# Results for crystals of space group Amm2 that contain oxygen: minimum direct gaps

This table holds calculated values of the minimum direct gaps for 9 crystals of space group Amm2 that contain oxygen, obtained with G0W0@PBE in VASP 6.6.1. The calculations start from crystal structures relaxed with r2SCAN. Unlike the other values, the mean atomic mass follows from the formula and requires no calculation.

```
crystal    minimum direct gap (eV)  mean atomic mass (u)
BaHf2PbO6                     4.85                    80
SnPbO3                        3.48                    75
CaHf2PbO6                     4.44                    70
BaCaHf2O6                     5.57                    63
BaTi2SnO6                     3.61                    45
Zr3GeO8                       4.34                    40
Zr3TiO8                       4.43                    37
MgZn3O4                       2.80                    36
MgSiAs2O8                     4.90                    28
```

The minimum direct gap ranges from 2.80 eV for MgZn3O4 to 5.57 eV for BaCaHf2O6. We find no clear connection between the minimum direct gap and the mean atomic mass of these crystals. The 3 crystals that contain hafnium have a mean minimum direct gap of 4.95 eV, the others a mean of 3.93 eV.